The table lists mean nearest-neighbour distance, maximum zone-centre phonon frequency without LO shift, minimum optical phonon frequency and density for 13 crystals that contain nitrogen, calculated with SevenNet-l3i5 in SevenNet.

```
crystal     structure  mean nearest-neighbour distance (Å)  max. phonon at Γ, no LO shift (cm⁻¹)  min. optical phonon at Γ (cm⁻¹)  density (g/cm³)
KN3              R-3m                               1.6173                                  2180                           112.16            1.570
InBN2             R3m                               1.7062                                  1144                           184.59            5.933
Ge2SnN4        P2_1/m                               1.8825                                   838                            75.44            5.354
Cu3N        ReO3 type                               1.9063                                   511                            83.91            6.132
Sc2Al2InN5       C2/m                               2.1002                                   697                           -74.65            5.102
VMoN2            P3m1                               2.1057                                   683                            91.55            7.591
ZrCr3N4          R-3m                               2.1090                                   629                          -166.31            6.520
Nb2WCN2          I4mm                               2.1511                                   758                            31.20           10.377
TaMoN2          P-3m1                               2.2304                                   368                            39.77           11.597
In8SbN7            Cm                               2.2335                                   507                            29.88            6.541
Y2ScInN4          R3m                               2.3726                                   577                            90.44            6.019
Sc3InN          Pm-3m                               2.4230                                   341                           107.98            4.886
Y6Al2N          Fm-3m                               2.5818                                   352                           -56.04            4.573
```

Y6Al2N has the largest mean nearest-neighbour distance in the table (2.5818 Å), and KN3 has the smallest mean nearest-neighbour distance (1.6173 Å). Crystals with a larger mean nearest-neighbour distance tend to have a lower maximum zone-centre phonon frequency without LO shift. Not every pair fits. Although the mean nearest-neighbour distance of Nb2WCN2 is larger than that of Cu3N (2.1511 Å, 1.9063 Å), its maximum zone-centre phonon frequency without LO shift, 758 cm⁻¹, is higher than the 511 cm⁻¹ of Cu3N. Y2ScInN4 is another exception: its mean nearest-neighbour distance is larger than that of TaMoN2 (2.3726 Å against 2.2304 Å), yet its maximum zone-centre phonon frequency without LO shift, 577 cm⁻¹, is higher than the 368 cm⁻¹ of TaMoN2. Negative entries in the phonon table mark imaginary frequencies. They show that the structure is not stable as given.